# Crystals of space group P4/nmm that contain selenium: density and lattice parameter a

Using SevenNet-l3i5 in SevenNet, I worked out the density and lattice parameter a for 11 crystals of space group P4/nmm that contain selenium, and these calculated values make up the table below.

```
crystal,density (g/cm³),a (Å)
ThBiSe,10.04,4.39
Pb2TeSe,7.86,4.54
Mg2TeSe,4.45,4.05
NaCuSe,4.77,4.10
Pb2SeS,7.62,4.33
ThSeO,9.35,4.04
NaAgSe,4.79,4.69
Cd2SeS,6.23,3.99
ThAsSe,8.72,4.14
Sn2SeS,5.49,4.21
ThSbSe,8.88,4.29
```

NaAgSe comes out with the largest lattice parameter a in the table, 4.69 Å, whilst Cd2SeS has the smallest lattice parameter a, 3.99 Å. I could not find a clear connection between the lattice parameter a and the density in these results. For ThAsSe 4.14 Å, ThSbSe 4.29 Å, ThBiSe 4.39 Å, where one element moves down a group, each step gives a higher value of the lattice parameter a.